Crystals that contain indium and their minimum optical phonon frequency and density

Below you'll find 9 crystals that contain indium with their minimum optical phonon frequency and density. These are calculated values. The method was PET-MAD-S 1.6, run in UPET. The mean atomic mass is simply taken from the composition.

| crystal | structure | min. optical phonon at Γ (cm⁻¹) | density (g/cm³) | mean atomic mass (u) |
|---|---|---|---|---|
| In5PS4Cl2 | Amm2 | -50.4 | 3.927 | 67.02 |
| Sc3Al2InN6 | Amm2 | -228.5 | 4.322 | 32.31 |
| GaIn3S4 | I-42m | -44.9 | 4.573 | 67.80 |
| Cs2InAgBr6 | Fm-3m | -27.6 | 4.763 | 96.79 |
| GaIn4As3P2 | R3m | 34.1 | 5.167 | 81.57 |
| GaIn3P4 | I-43m | 21.8 | 5.674 | 67.26 |
| In5Sb2AsN2 | C2 | 54.2 | 6.296 | 92.06 |
| In2O3 | C2/m | 41.8 | 7.000 | 55.53 |
| InCu2Au | P4/mmm | 74.8 | 11.861 | 109.72 |

The minimum optical phonon frequency ranges from -228.5 cm⁻¹ for Sc3Al2InN6 to 74.8 cm⁻¹ for InCu2Au. Crystals with a higher minimum optical phonon frequency mostly have a higher density as well. It is a tendency, not a strict rule. Compare In5PS4Cl2 with Sc3Al2InN6. In5PS4Cl2 has the higher minimum optical phonon frequency of the two, -50.4 cm⁻¹ against -228.5 cm⁻¹. Its density is still lower, 3.927 g/cm³ against 4.322 g/cm³.

A phonon frequency below zero in the table is really an imaginary frequency. That means the structure would not stay in this form.